We run PET-MAD-S 1.6 calculations in UPET on 11 crystals of three elements and collect their maximum zone-centre phonon frequency without LO shift and shear modulus in the table below.

| crystal | structure | max. phonon at Γ, no LO shift (cm⁻¹) | shear modulus (GPa) |
|---|---|---|---|
| TaNbP2 | Cm | 455.51 | 93.30 |
| ZrCuN2 | P3m1 | 685.80 | 70.15 |
| Al8Cu3Ru | C222 | 365.12 | 24.42 |
| Ti3MoN2 | Imm2 | 670.39 | 104.18 |
| LiY6Sc | P-6m2 | 254.95 | 15.23 |
| WCS | C2/m | 922.63 | 119.36 |
| Ta2Nb3N5 | Cm | 710.94 | 212.85 |
| Ge2SnN4 | Imma | 800.61 | 143.40 |
| Zr4GeP7 | Pm | 385.41 | 75.80 |
| Ti3V2N5 | Immm | 581.62 | 130.88 |
| SrCd4Ir | Pmma | 196.62 | 18.94 |

WCS has the highest maximum zone-centre phonon frequency without LO shift in the table, 922.63 cm⁻¹, and SrCd4Ir has the lowest, 196.62 cm⁻¹. If we compare any two crystals, the one with the higher shear modulus most often has the higher maximum zone-centre phonon frequency without LO shift as well. Take TaNbP2 and ZrCuN2. The shear modulus of TaNbP2 is higher, 93.30 GPa against 70.15 GPa, but its maximum zone-centre phonon frequency without LO shift, 455.51 cm⁻¹, is lower than that of ZrCuN2, 685.80 cm⁻¹.